## Volume per atom and formation energy of crystals that contain magnesium: calculated values

The following table holds the volume per atom and formation energy of 13 crystals that contain magnesium. The values come from calculations in SIESTA 5.4.2 with PBEsol+D3(BJ).

\begin{tabular}{lrrr}
\hline
crystal & structure & volume per atom (Å³) & formation energy (eV/atom) \\
\hline
Mg4ZnO5 & Immm & 9.308 & -2.694 \\
MgSiO3 & R-3c & 10.194 & -2.733 \\
MgGeO3 & R-3c & 10.644 & -2.147 \\
MgSnO3 & R32 & 11.384 & -2.222 \\
BaMgC2O6 & R-3m & 11.856 & -2.299 \\
Ca2MgO3 & P-3m1 & 11.916 & -3.161 \\
NaMgHBr2 & Pmmm & 20.201 & -1.341 \\
MgSiP2 & I-42d & 20.442 & -0.369 \\
MgIn2S4 & spinel & 22.126 & -0.983 \\
Mg2SiPbP4 & I-4 & 23.088 & -0.176 \\
Mg2BrCl3 & P-6m2 & 26.436 & -1.729 \\
MgCd4Se5 & I-4m2 & 27.502 & -0.629 \\
MgCdTe2 & P3m1 & 32.986 & -0.469 \\
\hline
\end{tabular}

The volume per atom and the formation energy tend to rise together: where the volume per atom is larger, the formation energy is mostly higher as well. The tendency does not hold for Ca2MgO3 compared with MgGeO3. Although the volume per atom of Ca2MgO3 is larger, at 11.916 Å³ against 10.644 Å³, its formation energy of -3.161 eV/atom is lower than the -2.147 eV/atom of MgGeO3. Averaged over the 6 crystals that contain oxygen, the volume per atom is 10.884 Å³. For the remaining crystals it is 24.683 Å³. Not all of these crystals are necessarily possible to make. Calculations of this type cannot decide that, and some exist only on paper.